Calculated mean nearest-neighbour distance and band gap of single layers

Calculations with r2SCAN, carried out in VASP, gave the mean nearest-neighbour distance and band gap of 8 single layers shown in the table.

```
crystal	mean nearest-neighbour distance (Å)	band gap (eV)
Al3GaIn2Se4S2	2.4182	2.26
Mo4TeSe4S3	2.4706	1.52
HfSnTe4	2.9006	0.00
SiSnTe	2.8951	0.00
Ti2SnTeSe3S2	2.5311	0.00
Ge2Sn2Te5Se3	2.7216	0.00
W3TeSe2S3	2.4694	1.71
NbSe2	2.6059	0.00
```

In most cases, a larger band gap was accompanied by a smaller mean nearest-neighbour distance. The mean nearest-neighbour distance ranged from 2.4182 Å for Al3GaIn2Se4S2 to 2.9006 Å for HfSnTe4.